What follows are the calculated densities of states near the Fermi level of 12 crystals that contain germanium. The method was r2SCAN, and the program was the unnamed code. The geometries used here were relaxed in advance with PBE. The calculations did not produce the mean atomic mass. It follows from the formula of each crystal.

```
crystal      structure  mean atomic mass (u)  DOS within 0.2 eV of the Fermi level (states/eV per atom)
Ni2Pt2Si3Ge       P4mm                  83.1                                                      0.257
TiNbGe4           Amm2                  71.9                                                      0.522
GeSn4C3           P3m1                  72.9                                                      0.215
HfTiSi2Ge2        F222                  71.3                                                      0.323
TaSi3Ge2C2          Pm                  54.3                                                      0.155
GeSn4C3            R3m                  72.9                                                      0.159
ZnGeAs2            R3m                  72.0                                                      0.138
AuGe2SbTe5        P3m1                 122.4                                                      0.597
MnFeGe2           P2_1                  64.0                                                      0.508
GeSn              R-3m                  95.7                                                      0.158
Ni4SiGe3            Pm                  60.1                                                      0.298
TaWSi2Ge2         C2/m                  94.4                                                      0.247
```

AuGe2SbTe5 has the highest density of states near the Fermi level in the table. The lowest belongs to ZnGeAs2. The mean atomic mass and the density of states near the Fermi level do not follow each other in any obvious way. By mean atomic mass, TiNbGe4 and GeSn4C3 (R3m) are close to twins, at 71.9 u and 72.9 u. By density of states near the Fermi level, they are clearly apart, at 0.522 states/eV per atom and 0.159 states/eV per atom. The mean density of states near the Fermi level comes to 0.176 states/eV per atom for the 3 crystals that contain carbon. It comes to 0.339 states/eV per atom for all the others.